**Table of densities of states near the Fermi level for crystals of space group P4/mbm**

Here we collect calculated densities of states near the Fermi level for 10 crystals of space group P4/mbm. The calculations used PBE and were run in CP2K. Unlike the other columns, the mean atomic mass follows from the chemical formula and needs no calculation.

```
crystal   DOS within 0.2 eV of the Fermi level (states/eV per atom)  mean atomic mass (u)
Nb2CrB2                                                        0.36                  51.9
Zr2FeB2                                                        0.37                  52.0
Nb3B2                                                          0.29                  60.1
Sc2InNi2                                                       0.62                  64.4
CaY2Ge2                                                        0.39                  72.6
Zr3Ga2                                                         1.09                  82.6
Zr2InNi2                                                       0.65                  82.9
Nb3Ga2                                                         0.41                  83.6
Sc2Ag2Sn                                                       0.54                  84.9
Hf3Ge2                                                         0.69                 136.1
```

Of all the crystals listed, Zr3Ga2 has the highest density of states near the Fermi level, at 1.09 states/eV per atom. The lowest value belongs to Nb3B2, at 0.29 states/eV per atom. Crystals with a higher mean atomic mass mostly have a higher density of states near the Fermi level as well, though this is a tendency and not a strict rule. Compare Sc2Ag2Sn with Zr3Ga2. Although Sc2Ag2Sn has the higher mean atomic mass (84.9 u versus 82.6 u), its density of states near the Fermi level of 0.54 states/eV per atom is lower than the 1.09 states/eV per atom of Zr3Ga2. Another exception is found for Nb3Ga2 and Sc2InNi2. With 83.6 u, Nb3Ga2 has a higher mean atomic mass than Sc2InNi2 with 64.4 u, while the density of states near the Fermi level of Nb3Ga2 (0.41 states/eV per atom) is lower than that of Sc2InNi2 (0.62 states/eV per atom). The 3 crystals that contain boron have a mean density of states near the Fermi level of 0.34 states/eV per atom, compared with 0.63 states/eV per atom for the others. Zr3Ga2 and Zr2InNi2 have nearly the same mean atomic mass (82.6 u and 82.9 u) but clearly different densities of states near the Fermi level: 1.09 states/eV per atom and 0.65 states/eV per atom.